This table collects calculated elastic constant C13 and Young's modulus for 10 crystals that contain carbon, obtained with SevenNet-0 in SevenNet 0.13.0.

```
crystal            C13 (GPa)  Young's modulus (GPa)
CaFeCO2 (P4/mmm)        58.0                  183.4
HgSnCO (R3m)            69.0                  106.6
Si5Ge2SnC4 (P3m1)       84.2                  128.0
Ti4V2CN (P-3m1)        101.0                  127.7
TiNbC (P3m1)           102.8                  177.6
TiMoC (R3m)            116.2                  212.5
Hf2Nb2C3 (I4/mmm)      128.8                  254.2
ZrHfCO (P4/mmm)        147.7                  282.3
NbWC (P4/nmm)          214.6                  217.3
Ta6CN2 (P312)          232.4                  217.8
```

Most crystals with a higher Young's modulus also show a higher elastic constant C13. CaFeCO2 and Ti4V2CN are one exception to this tendency: CaFeCO2 has the higher Young's modulus (183.4 GPa against 127.7 GPa), yet its elastic constant C13 is lower (58.0 GPa against 101.0 GPa). The values of elastic constant C13 span from 232.4 GPa for Ta6CN2 down to 58.0 GPa for CaFeCO2.